The values in the table are computed ones: the volume per atom, band gap, effective hole mass and density of 10 crystals of three elements, from LDA runs in CP2K.

| crystal | structure | volume per atom (Å³) | band gap (eV) | hole mass (mₑ) | density (g/cm³) |
|---|---|---|---|---|---|
| Al5GaN6 | P3m1 | 10.3 | 3.68 | 0.75 | 3.866 |
| Sc4InN5 | Immm | 11.2 | 0.46 | 0.44 | 5.412 |
| V2Zn2O7 | C2/m | 11.6 | 1.80 | 2.42 | 4.476 |
| Al2NCl | Pmn2_1 | 16.1 | 0.82 | 0.37 | 2.661 |
| Ga2NCl | Pmn2_1 | 16.8 | 1.73 | 0.54 | 4.671 |
| Al2CdS4 | spinel | 18.9 | 2.45 | 0.62 | 3.702 |
| Ga3AsP2 | Imm2 | 20.5 | 1.26 | 0.18 | 4.671 |
| Ga4As3P | Pc | 21.5 | 0.71 | 0.10 | 5.150 |
| GaInS2 | P-6m2 | 22.8 | 0.94 | 0.30 | 4.520 |
| Al7Sb3As4 | R3m | 24.9 | 0.74 | 0.27 | 4.075 |

If you compare two crystals from the table, the one with the larger effective hole mass usually has the smaller volume per atom. Compare Al2CdS4 with Sc4InN5. Although Al2CdS4 has a larger effective hole mass (0.62 mₑ versus 0.44 mₑ), its volume per atom is larger (18.9 Å³ versus 11.2 Å³).

LDA usually gives volumes slightly smaller than measured, and so densities that are slightly too high.